### Crystals that contain indium and their Fermi velocity, formation energy and volume per atom

We ran revTPSS calculations in VASP for 9 crystals that contain indium. The table shows the resulting Fermi velocity, formation energy and volume per atom. The mean atomic mass is taken from the formula. It is not a result of the calculations.

| crystal | structure | mean Fermi velocity (×10⁵ m/s) | formation energy (eV/atom) | mean atomic mass (u) | volume per atom (Å³) |
|---|---|---|---|---|---|
| InRh | CsCl type | 4.09 | -0.47 | 108.86 | 16.28 |
| ScInAg2 | Heusler | 6.25 | -0.35 | 93.88 | 18.70 |
| InP | rock salt | 7.16 | -0.01 | 72.90 | 20.58 |
| InP | NiAs type | 6.72 | 0.04 | 72.90 | 20.90 |
| In2Au | antifluorite | 11.96 | -0.18 | 142.20 | 23.30 |
| InSn | C2/m | 13.35 | -0.06 | 116.76 | 25.85 |
| InSn | R-3m | 13.46 | -0.06 | 116.76 | 25.88 |
| InSn | CsCl type | 13.46 | -0.04 | 116.76 | 25.95 |
| Ca3In | Fm-3m | 4.10 | -0.22 | 58.76 | 32.09 |

For InRh and Ca3In, the Fermi velocity is close: 4.09 ×10⁵ m/s versus 4.10 ×10⁵ m/s. The mean atomic mass is not close: 108.86 u versus 58.76 u. Crystals with a higher Fermi velocity tend to have a higher mean atomic mass as well. Take InP (rock salt) and InRh. The Fermi velocity of InP (rock salt) is higher (7.16 ×10⁵ m/s vs. 4.09 ×10⁵ m/s), but its mean atomic mass is lower (72.90 u vs. 108.86 u). This goes against the trend. Take the 3 crystals that contain tin. On average, their Fermi velocity is 13.42 ×10⁵ m/s. The other crystals average 6.71 ×10⁵ m/s.